### Calculated Debye temperature, bulk modulus and shear modulus for crystals that contain zirconium

For 13 crystals that contain zirconium, Debye temperature, bulk modulus and shear modulus were calculated with MACE-MPA-0, using MACE. The table gives the results.

| crystal | structure | elastic Debye temperature (K) | bulk modulus (GPa) | shear modulus (GPa) |
|---|---|---|---|---|
| ZrZnCu2Se4 | I-42m | 159 | 55.9 | 9.6 |
| ZrSnC2 | P3m1 | 352 | 142.1 | 42.3 |
| ZrMnF6 | Fm-3m | 371 | 82.4 | 25.1 |
| ZrHf2VO8 | C2/m | 504 | 241.3 | 89.8 |
| ZrNb2WN4 | Cm | 524 | 294.2 | 118.6 |
| ZrHfSiGeO8 | P2 | 565 | 217.3 | 90.9 |
| ZrHfTa2Nb2N6 | Cm | 567 | 316.6 | 163.0 |
| Zr3NbO8 | I4/mmm | 571 | 237.4 | 89.4 |
| ZrMo2N3 | Cmc2_1 | 575 | 283.2 | 120.4 |
| ZrGeO4 | Pmmm | 601 | 192.7 | 90.8 |
| ZrTi2VSi8 | Pmm2 | 627 | 131.9 | 95.4 |
| Zr3NbC2N2 | R-3m | 674 | 273.5 | 156.9 |
| Zr2TiSiO8 | C2/m | 695 | 212.1 | 104.6 |

695 K for Zr2TiSiO8 is the highest Debye temperature listed. The lowest is 159 K, for ZrZnCu2Se4. Shear modulus and Debye temperature tend to rise together. A higher shear modulus usually comes with a higher Debye temperature. Against the trend, ZrNb2WN4 has a higher shear modulus than ZrGeO4, 118.6 GPa against 90.8 GPa, and a Debye temperature that is lower, 524 K against 601 K. Of the crystals listed, 3 contain silicon. For them the Debye temperature averages 629 K. The remaining crystals average 490 K.